### Calculated density, formation energy, mean nearest-neighbour distance and band gap of crystals of space group Cm

This table collects the calculated density, formation energy, mean nearest-neighbour distance and band gap of 10 crystals of space group Cm. The unnamed code serves for all calculations, which use PBE+D3(BJ). Whether all of these crystals can be prepared remains open from such calculations, since some exist only on paper.

<table>
<tr><th>crystal</th><th>density (g/cm³)</th><th>formation energy (eV/atom)</th><th>mean nearest-neighbour distance (Å)</th><th>band gap (eV)</th></tr>
<tr><td>AlB5PN5</td><td>2.1</td><td>−0.8819</td><td>1.522</td><td>0.00</td></tr>
<tr><td>Mg2ZnSi3N6</td><td>3.7</td><td>−0.8046</td><td>1.779</td><td>1.32</td></tr>
<tr><td>VMo3SeS7</td><td>5.1</td><td>−0.9638</td><td>2.383</td><td>0.00</td></tr>
<tr><td>Ta2WMoS8</td><td>6.9</td><td>−1.0772</td><td>2.421</td><td>0.00</td></tr>
<tr><td>NbW3Te3S5</td><td>8.1</td><td>−0.6752</td><td>2.492</td><td>0.00</td></tr>
<tr><td>Ta2Nb2Te3S5</td><td>7.1</td><td>−0.8587</td><td>2.539</td><td>0.00</td></tr>
<tr><td>BiSbS3</td><td>5.8</td><td>−0.3840</td><td>2.570</td><td>0.61</td></tr>
<tr><td>Ga3In3Te4Se2</td><td>5.5</td><td>−0.3378</td><td>2.630</td><td>0.40</td></tr>
<tr><td>In8Se7S</td><td>5.4</td><td>−0.4914</td><td>2.637</td><td>0.34</td></tr>
<tr><td>HfTaTe2Se2</td><td>8.7</td><td>−0.7601</td><td>2.684</td><td>0.00</td></tr>
</table>

With 2.684 Å, HfTaTe2Se2 reaches the largest mean nearest-neighbour distance of the set. AlB5PN5 marks the other end with 1.522 Å. A higher formation energy mostly goes with a larger mean nearest-neighbour distance in this set.

One exception is BiSbS3: its formation energy is higher than that of HfTaTe2Se2 (−0.3840 eV/atom against −0.7601 eV/atom), yet its mean nearest-neighbour distance is smaller (2.570 Å against 2.684 Å). Another exception involves Ta2WMoS8 and AlB5PN5. Here AlB5PN5 shows the higher formation energy, −0.8819 eV/atom against −1.0772 eV/atom, and nevertheless a smaller mean nearest-neighbour distance, 1.522 Å against 2.421 Å for Ta2WMoS8.